Calculated formation energy and mean nearest-neighbour distance for crystals that contain oxygen

In this example, SevenNet and SevenNet-l3i5 were used to calculate the formation energy and mean nearest-neighbour distance for 19 crystals that contain oxygen, and the results are collected in the table below.

| crystal | formation energy (eV/atom) | mean nearest-neighbour distance (Å) |
|---|---|---|
| K2Na2I2O (I4/mmm) | -1.33 | 2.6160 |
| YOF (P4/nmm) | -3.86 | 2.3434 |
| Ba3ZrRuSnO9 (Amm2) | -2.37 | 2.2209 |
| Sr2RuSnO6 (P4/mmm) | -1.93 | 2.1735 |
| Cs2TaNbO6 (Pmm2) | -2.48 | 2.1407 |
| BaSrHfTiO6 (Pmm2) | -3.24 | 2.1327 |
| KCeIrO4 (I4mm) | -1.84 | 2.1123 |
| Na2ZnO2 (P2_1/c) | -1.38 | 2.1090 |
| GeO2 (fluorite) | -1.00 | 2.1032 |
| Mg2ZrTiO6 (P4/mcc) | -2.66 | 2.0476 |
| HfO2 (Pbcn) | -3.54 | 2.0460 |
| ZrHf2TiO8 (Pm) | -3.32 | 2.0339 |
| TaNb3O10 (Cm) | -2.59 | 1.9531 |
| InCu3O2 (Pmma) | -0.46 | 1.9444 |
| ZrTiGe2O6 (Pmm2) | -2.21 | 1.9077 |
| ScAl2InO6 (P2_1/c) | -2.60 | 1.8492 |
| LaIn2BO6 (R32) | -1.93 | 1.8479 |
| Ti2SnO6 (C222) | -2.45 | 1.8305 |
| Si3GeO8 (P2/m) | -2.34 | 1.8011 |

A quick scan shows that the formation energy ranges from -3.86 eV/atom for YOF up to -0.46 eV/atom for InCu3O2. Within this table, knowing the formation energy of a crystal does not help to predict its mean nearest-neighbour distance in any clear way. If we average separately, the 3 crystals that contain hafnium reach a mean formation energy of -3.37 eV/atom, and the rest reach -2.09 eV/atom.